# Crystals of space group P3m1: density, mean nearest-neighbour distance, density of states near the Fermi level and Fermi velocity

The table below lists density, mean nearest-neighbour distance, density of states near the Fermi level and Fermi velocity for 13 crystals of space group P3m1. All values are calculated, using PBEsol in GPAW.

| crystal | density (g/cm³) | mean nearest-neighbour distance (Å) | DOS within 0.2 eV of the Fermi level (states/eV per atom) | mean Fermi velocity (×10⁵ m/s) |
|---|---|---|---|---|
| TiNbN2 | 5.7 | 1.960 | 0.68 | 2.94 |
| NbVN2 | 6.1 | 1.896 | 0.53 | 2.69 |
| NbCrN2 | 6.3 | 1.907 | 0.52 | 3.36 |
| NbVCN | 7.1 | 2.129 | 0.66 | 2.84 |
| VMnSbAs | 7.4 | 2.519 | 0.76 | 2.12 |
| YAuTeO | 8.0 | 2.394 | 0.34 | 2.99 |
| AlCoAg2 | 8.6 | 2.571 | 0.65 | 3.85 |
| NbRuN | 9.2 | 2.091 | 0.68 | 4.25 |
| CuAg | 10.0 | 2.597 | 0.29 | 11.15 |
| Co2AgRh | 10.5 | 2.497 | 0.78 | 3.75 |
| CuIr | 16.3 | 2.577 | 0.82 | 4.14 |
| RhIr2Mo | 17.1 | 2.687 | 0.90 | 4.45 |
| CuPtIr | 18.3 | 2.618 | 1.29 | 3.36 |

There is a rough trend. A higher density mostly comes with a larger mean nearest-neighbour distance. Compare NbRuN with VMnSbAs. NbRuN has a higher density (9.2 g/cm³ against 7.4 g/cm³). Its mean nearest-neighbour distance, though, is smaller: 2.091 Å against 2.519 Å. The highest density in the table belongs to CuPtIr (18.3 g/cm³). The lowest belongs to TiNbN2 (5.7 g/cm³).